**Calculated minimum direct gaps of crystals of four elements**

Below are minimum direct gaps for 7 crystals of four elements, as obtained from calculations with PBE in GPAW. Relaxation of the structures had been done separately with PBEsol. The mean atomic mass follows directly from the composition and is not a calculation result.

```json
[
  {"crystal": "ZrGePb2N4", "structure": "Cm", "mean atomic mass (u)": 79.3, "minimum direct gap (eV)": 2.3},
  {"crystal": "YSc2Ga3N6", "structure": "Cm", "mean atomic mass (u)": 39.3, "minimum direct gap (eV)": 1.6},
  {"crystal": "Mg3HgTe2S2", "structure": "P3m1", "mean atomic mass (u)": 74.1, "minimum direct gap (eV)": 0.3},
  {"crystal": "ZnHgSeS", "structure": "R3m", "mean atomic mass (u)": 94.3, "minimum direct gap (eV)": 0.3},
  {"crystal": "LiHf2SbO6", "structure": "I-42m", "mean atomic mass (u)": 58.2, "minimum direct gap (eV)": 1.8},
  {"crystal": "GePbB2O6", "structure": "R-3", "mean atomic mass (u)": 39.7, "minimum direct gap (eV)": 4.3},
  {"crystal": "Sc2AlBN4", "structure": "Pm", "mean atomic mass (u)": 23.0, "minimum direct gap (eV)": 0.4}
]
```

YSc2Ga3N6 and GePbB2O6 have nearly the same mean atomic mass (39.3 u and 39.7 u) but clearly different minimum direct gaps (1.6 eV and 4.3 eV). Sorting the entries by mean atomic mass does not produce any clear trend in minimum direct gap.